For 8 films that contain tantalum we calculated the mean nearest-neighbour distance and density of states near the Fermi level with PBE, using the unnamed code, and the results are collected in the table below.

| crystal | crystal structure | film | mean nearest-neighbour distance (Å) | DOS within 0.2 eV of the Fermi level (states/eV per atom) |
|---|---|---|---|---|
| TiTaAlC(11-20) | P6_3mc | 4.6 Å | 2.2321 | 0.631 |
| TaNbRu2(110) | P4/mmm | 4.3 Å | 2.6167 | 1.057 |
| TaVC2(110) | P4/mmm | 4.3 Å | 2.0703 | 0.501 |
| LiZrTa(10-10) | P6_3/mmc | 16.5 Å | 2.6917 | 0.959 |
| TiTaO4(110) | I4_1md | 4.8 Å | 1.8953 | 0.455 |
| TaIr3(111) | Cu3Au type | 4.5 Å | 2.6062 | 1.185 |
| TaNb2CN2(010) | Imm2 | 8.8 Å | 2.1477 | 0.421 |
| Hf3TaCdPt(100) | – | 12 Å, Ta at the surface | 2.7859 | 1.210 |

At one end of the range sits Hf3TaCdPt(100), whose density of states near the Fermi level is 1.210 states/eV per atom, and at the other end sits TaNb2CN2(010), with 0.421 states/eV per atom. The density of states near the Fermi level tends to follow the mean nearest-neighbour distance, being higher for most crystals whose mean nearest-neighbour distance is larger. A counterexample is LiZrTa(10-10), whose mean nearest-neighbour distance (2.6917 Å) is larger than that of TaIr3(111) (2.6062 Å) but whose density of states near the Fermi level (0.959 states/eV per atom) is lower than the value for TaIr3(111) (1.185 states/eV per atom). Taken as a group, the 3 crystals that contain carbon average 0.518 states/eV per atom in density of states near the Fermi level, against 0.973 states/eV per atom for all other entries.